Listed below are the mean nearest-neighbour distance and Young's modulus of 8 crystals of space group R-3m that contain fluorine, as calculated with PET-MAD-S 1.6 in UPET.

| crystal | mean nearest-neighbour distance (Å) | Young's modulus (GPa) |
|---|---|---|
| Y2CF | 2.4981 | 144.82 |
| LaYCF | 2.5463 | 126.02 |
| NaYF4 | 2.2573 | 90.51 |
| BaSrF4 | 2.5392 | 80.07 |
| KYF4 | 2.2975 | 76.67 |
| LiYF4 | 2.2215 | 71.38 |
| Cs2CdPbF6 | 2.4693 | 55.89 |
| Cs2ClF | 3.1595 | 22.90 |

Looking at the Young's modulus column, the values range from 22.90 GPa for Cs2ClF up to 144.82 GPa for Y2CF. Knowing the Young's modulus of a crystal here does not tell you much about its mean nearest-neighbour distance. Splitting the table helps here: the 5 crystals that contain yttrium have an average Young's modulus of 101.88 GPa, the other crystals one of 52.95 GPa. Going down the group in the series LiYF4 71.38 GPa, NaYF4 90.51 GPa, KYF4 76.67 GPa, the Young's modulus does not change in one direction only.